The table lists the defect formation energy and maximum shift of a host atom of 13 point defects in crystals that contain hafnium, calculated with r2SCAN in VASP 6.6.1.

```
crystal     crystal structure                                                       defect  defect formation energy (eV)  max. shift of a host atom (Å)
HfTiSi3Ge                  Cm                   Ti vacancy (site 2 of 2), cell of 23 atoms                           3.0                           0.11
HfAu2                  I4/mmm                                 Au vacancy, cell of 26 atoms                           0.5                           0.16
HfSi4C5                   I-4                   C vacancy (next to 4 Si), cell of 39 atoms                           4.2                           0.18
Hf2Ti4C3N3                 Cm           Hf vacancy (next to 2 C and 4 N), cell of 35 atoms                           5.0                           0.14
HfTi3Ge4                 Pmmm         Ti vacancy (next to 8 Ge and 4 Ti), cell of 31 atoms                           2.2                           0.18
ZrHfC2                 P4/mmm                          Zr-on-Hf antisite, cell of 32 atoms                           0.2                           0.02
Hf3CN2                   C2/m                   Hf vacancy (site 1 of 4), cell of 23 atoms                           3.8                           0.13
ZrHfBe10               P6/mmm            Hf-on-Be antisite (site 2 of 3), cell of 36 atoms                           4.3                           0.20
Zr2HfTiN4                 R3m                                 Ti vacancy, cell of 31 atoms                           2.8                           0.12
HfC                 rock salt                             H interstitial, cell of 33 atoms                           0.8                           0.08
Hf9Re4O3             P6_3/mmc  Hf-on-Re antisite (next to 6 Hf and 6 Re), cell of 32 atoms                           0.4                           0.04
ZrHfO4                 I4_1/a                             H interstitial, cell of 25 atoms                           3.1                           0.50
ZrHfSe4                     –                          Hf vacancy, sheet, cell of 23 atoms                           7.5                           0.77
```

Among these crystals, the Hf vacancy in ZrHfSe4 has the highest defect formation energy (7.5 eV) and the Zr-on-Hf antisite in ZrHfC2 the lowest defect formation energy (0.2 eV). A larger maximum shift of a host atom is, for most entries, accompanied by a higher defect formation energy. This does not apply to every pair. The Au vacancy in HfAu2 has a larger maximum shift of a host atom than the Ti vacancy in HfTiSi3Ge (0.16 Å and 0.11 Å) and nevertheless a lower defect formation energy (0.5 eV and 3.0 eV). A further deviation concerns the H interstitial in ZrHfO4. Its maximum shift of a host atom is larger than that of the Hf vacancy in Hf2Ti4C3N3 (0.50 Å against 0.14 Å), but its defect formation energy is nevertheless lower, at 3.1 eV compared with 5.0 eV for the Hf vacancy in Hf2Ti4C3N3. All defects considered are neutral. Their energies are given for exchange of atoms with the pure elements.